## Table of minimum direct gaps for crystals of space group C2/m that contain silicon

The table lists minimum direct gaps for 6 crystals of space group C2/m that contain silicon, calculated with LDA in CP2K. Prior to these runs, each structure was relaxed with PBEsol. Only the mean atomic mass is not a calculated quantity, as it is set by the formula.

| crystal | minimum direct gap (eV) | mean atomic mass (u) |
|---|---|---|
| Si | 0.470 | 28.09 |
| Al2Ga2SiO8 | 3.285 | 26.88 |
| SiGe4 | 0.521 | 63.72 |
| Sc2Si2O7 | 4.492 | 23.46 |
| SnSiO4 | 2.537 | 35.13 |
| SiGe | 0.731 | 50.36 |

Crystals whose minimum direct gap is larger tend to have a lower mean atomic mass. Compared with Si, SiGe has a larger minimum direct gap (0.731 eV, 0.470 eV) and still a higher mean atomic mass (50.36 u, 28.09 u).

The minimum direct gap spans from 0.470 eV for Si to 4.492 eV for Sc2Si2O7. The 3 crystals that contain oxygen have a mean minimum direct gap of 3.438 eV, the others one of 0.574 eV.